For 8 crystals of space group Pm, the mean nearest-neighbour distance, density of states near the Fermi level and formation energy were calculated with rev-vdW-DF2, using VASP 6.6.1, and the results are collected in the table.

```
crystal        mean nearest-neighbour distance (Å)  DOS within 0.2 eV of the Fermi level (states/eV per atom)  formation energy (eV/atom)
Mn2Ge2TeSe3                                  2.679                                                      0.274                     -0.1622
HfTiTe2Se2                                   2.661                                                      0.337                     -1.0012
Zr3HfSi4                                     2.600                                                      0.247                     -0.9137
PtMoTe2Se2                                   2.582                                                      0.681                     -0.1862
PtWTe2Se2                                    2.554                                                      0.419                     -0.1553
HfTi3Si4                                     2.507                                                      0.297                     -0.7662
Nb3Ru3Si2GeSn                                2.480                                                      0.560                     -0.2313
HfV3Si4                                      2.459                                                      0.766                     -0.4401
```

The mean nearest-neighbour distance and the density of states near the Fermi level move mostly in opposite directions: a larger mean nearest-neighbour distance usually goes with a lower density of states near the Fermi level. PtMoTe2Se2 and HfTi3Si4 go against this tendency: PtMoTe2Se2 has the larger mean nearest-neighbour distance (2.582 Å against 2.507 Å), yet its density of states near the Fermi level is higher, 0.681 states/eV per atom against 0.297 states/eV per atom. In the density of states near the Fermi level column, the top value is found for HfV3Si4 and the bottom value for Zr3HfSi4, 0.766 states/eV per atom and 0.247 states/eV per atom respectively.

Not all of the crystals here are known to be makeable. Some exist only on paper, and the calculations do not settle the question.